**Films that contain gallium: surface energy and mean nearest-neighbour distance**

All of the numbers in the following table come from calculations with PET-OMAD-S, run in UPET. They give the surface energy and mean nearest-neighbour distance of 7 films that contain gallium.

```
crystal,crystal structure,film,surface energy (J/m²),mean nearest-neighbour distance (Å)
GaAs(110),zinc blende,10.2 Å,0.64,2.439
GaSb(100),I-4m2,16.3 Å,0.38,2.804
Ga2AsN(11-20),P3m1,7.1 Å,0.14,2.034
GaIn4SbAs4(11-20),R3m,4.3 Å,0.46,2.567
AlGaO3(11-20),R3c,7.3 Å,1.72,1.848
GaCuSe2(110),I-42d,6.0 Å,0.35,2.354
GaBSb2(11-20),R3m,4.0 Å,0.49,2.297
```

Reading down the column, we find that the surface energy is highest for AlGaO3(11-20), at 1.72 J/m², and lowest for Ga2AsN(11-20), at 0.14 J/m². Sorting the table by surface energy leaves the values of mean nearest-neighbour distance in no recognisable order, so the two appear unrelated in this set.